Calculated values of maximum gap near the Fermi level and maximum atomic spin moment follow for 6 point defects in crystals that contain oxygen. Method: HLE17. Program: VASP 6.6.1. The structures had been relaxed beforehand with r2SCAN.

| crystal | crystal structure | defect | max. gap near the Fermi level (eV) | max. spin moment of an atom (μB) |
|---|---|---|---|---|
| BaGeB2O6 | R-3 | Ga-doped, cell of 70 atoms | 4.625 | 0.1 |
| BeO | wurtzite | middle pair of P dopants, cell of 32 atoms | 3.750 | 0.4 |
| MgTiO3 | R3c | In-doped, cell of 40 atoms | 3.044 | 0.2 |
| Ni2SiO4 | spinel | 3.12% C | 1.271 | 1.6 |
| Zn2GaNO2 | Cmc2_1 | Pb-doped, cell of 36 atoms | 0.911 | 0.2 |
| V2O5 | Pmmn | P-doped, cell of 28 atoms | 0.611 | 1.7 |

Crystals with a larger maximum gap near the Fermi level mostly have a smaller maximum atomic spin moment. BeO (middle pair of P dopants) goes against this. Its maximum gap near the Fermi level is larger than that of Pb-doped Zn2GaNO2 (3.750 eV against 0.911 eV), yet its maximum atomic spin moment is larger (0.4 μB against 0.2 μB). At the top of the range in maximum gap near the Fermi level stands Ga-doped BaGeB2O6, with 4.625 eV. At the bottom stands P-doped V2O5, with 0.611 eV.